Crystals that contain hafnium compared by density of states near the Fermi level and volume per atom

Below are calculated values of density of states near the Fermi level and volume per atom for 6 crystals that contain hafnium. The calculations used MS2 in VASP 6.6.1.

| crystal | structure | DOS within 0.2 eV of the Fermi level (states/eV per atom) | volume per atom (Å³) |
|---|---|---|---|
| HfTa | Cmmm | 1.6 | 19.15 |
| ZrHf | Cmmm | 1.5 | 21.92 |
| HfMoSi | P-62m | 1.0 | 16.20 |
| ScHf2Nb | Pmm2 | 0.9 | 21.09 |
| HfN | wurtzite | 0.7 | 14.44 |
| Hf4C3N | Pm-3m | 0.2 | 12.04 |

A higher density of states near the Fermi level usually goes with a larger volume per atom here. This is a tendency, not a strict rule. HfTa and ZrHf do not fit the tendency. The density of states near the Fermi level is 1.6 states/eV per atom for HfTa and 1.5 states/eV per atom for ZrHf. The volume per atom is 19.15 Å³ for HfTa and 21.92 Å³ for ZrHf, so the volume per atom of HfTa is smaller. HfTa has the highest density of states near the Fermi level in the table, at 1.6 states/eV per atom. Hf4C3N has the lowest, at 0.2 states/eV per atom.